## Calculated elastic constant C44, band gap, elastic constant C12 and density of crystals that contain carbon

Listed below are elastic constant C44, band gap, elastic constant C12 and density for 6 crystals that contain carbon. None of the values is measured, since all come from r2SCAN+rVV10 calculations in the unnamed plane-wave code.

```
crystal          C44 (GPa)  band gap (eV)  C12 (GPa)  density (g/cm³)
ZrC (rock salt)        165            0.0     108.57            6.590
CS2 (Pa-3)               4            3.4       5.73            1.621
Te2C (Pa-3)              4            1.4       6.57            4.194
TaC (rock salt)        191            0.0     139.63           14.507
TiC (rock salt)        191            0.0     131.15            4.930
Se2C (Pa-3)              4            2.6       6.07            3.205
```

TaC shows the highest elastic constant C12 in the table, with 139.63 GPa. CS2 lies at the other end, with 5.73 GPa. Where the density is higher, the elastic constant C12 is usually higher as well. The trend does not hold for ZrC relative to TiC. The density is higher for ZrC (6.590 g/cm³) than for TiC (4.930 g/cm³). The elastic constant C12 of ZrC (108.57 GPa) is nonetheless lower than that of TiC (131.15 GPa).